# Band gaps of crystals of space group R32

The band gaps of 10 crystals of space group R32 in this table come from r2SCAN calculations in the unnamed plane-wave code. Unlike the other columns, mean atomic mass needs no calculation beyond the formula.

| crystal | mean atomic mass (u) | band gap (eV) |
|---|---|---|
| Sr3LaSi8 | 52 | 0.000 |
| Ti3W5 | 133 | 0.000 |
| TaNb2C3 | 67 | 0.000 |
| Sr3MgSi8 | 43 | 0.000 |
| AlFeO3 | 26 | 1.920 |
| Ta2NbN3 | 83 | 0.000 |
| YScO3 | 36 | 4.941 |
| InFeO3 | 44 | 1.855 |
| ZnCd5O6 | 60 | 0.215 |
| GaFeO3 | 35 | 1.782 |

Crystals with a larger band gap mostly have a lower mean atomic mass. An exception: ZnCd5O6 has a larger band gap than Sr3MgSi8 (0.215 eV against 0.000 eV), while its mean atomic mass is higher (60 u against 43 u). Split by whether they contain oxygen, the crystals give mean band gap values of 2.143 eV (5 crystals) and 0.000 eV (the rest). Going down the group gives no steady trend in the band gap: AlFeO3 1.920 eV, GaFeO3 1.782 eV, InFeO3 1.855 eV.